Table of minimum direct gaps for crystals that contain tantalum

I calculated the minimum direct gaps of 13 crystals that contain tantalum with LAK, using VASP, and collected the results in the following table. All crystals had first been relaxed with PBE, and these structures were then used for the calculations. No calculation was needed for the mean atomic mass, as it was obtained from the formula of each crystal.

| crystal | mean atomic mass (u) | minimum direct gap (eV) |
|---|---|---|
| Li2TaNbSe6 (R3) | 76 | 0.695 |
| LuTaO4 (P2/c) | 70 | 5.110 |
| LuTaO4 (I-4m2) | 70 | 3.696 |
| Sr2TaBiO6 (I4/m) | 66 | 3.286 |
| Ta2O5 (Pmmn) | 63 | 3.594 |
| K2TaAgS4 (Fddd) | 62 | 2.871 |
| CsLiTa2O6 (Fm-3m) | 60 | 2.711 |
| LaScTa2O8 (I-4) | 56 | 4.524 |
| ScTaSn2O6 (Pmm2) | 56 | 2.603 |
| RbLiTa2O6 (R32) | 55 | 2.942 |
| TaAsO4 (Cmmm) | 53 | 1.521 |
| KLiTa2O6 (R32) | 50 | 3.189 |
| TaNbH2O6 (R3) | 37 | 3.475 |

No clear relation between mean atomic mass and minimum direct gap could be seen in this table. Averaged over the 4 crystals that contain lithium, the minimum direct gap was 2.384 eV. For the other crystals it was 3.409 eV. The calculations did not establish whether all of the crystals can be synthesised, and some of them are known only on paper.